In a series of GPAW calculations with RPBE+D3, the density and mean nearest-neighbour distance were determined for 7 crystals of space group Pm-3m, and the table summarizes the outcome. The mean atomic mass in the table is not a result of the calculations but follows directly from the chemical formula.

| crystal | density (g/cm³) | mean nearest-neighbour distance (Å) | mean atomic mass (u) |
|---|---|---|---|
| Bi | 10.068 | 3.25 | 209.0 |
| Te | 6.669 | 3.17 | 127.6 |
| Sb | 6.892 | 3.08 | 121.8 |
| Sn | 6.751 | 3.08 | 118.7 |
| As | 6.205 | 2.72 | 74.9 |
| BaB6 | 4.296 | 1.95 | 28.9 |
| LaB6 | 4.735 | 1.86 | 29.1 |

- The calculated mean nearest-neighbour distance reaches its largest value for Bi, namely 3.25 Å, and its smallest for LaB6, namely 1.86 Å.
- Crystals with a larger mean nearest-neighbour distance tend to have a higher mean atomic mass as well, although the trend is not strict.
- Not all crystals follow the trend, as BaB6 and LaB6 show. The mean nearest-neighbour distance is larger for BaB6 (1.95 Å versus 1.86 Å), but the mean atomic mass of BaB6, 28.9 u, is lower than that of LaB6, 29.1 u.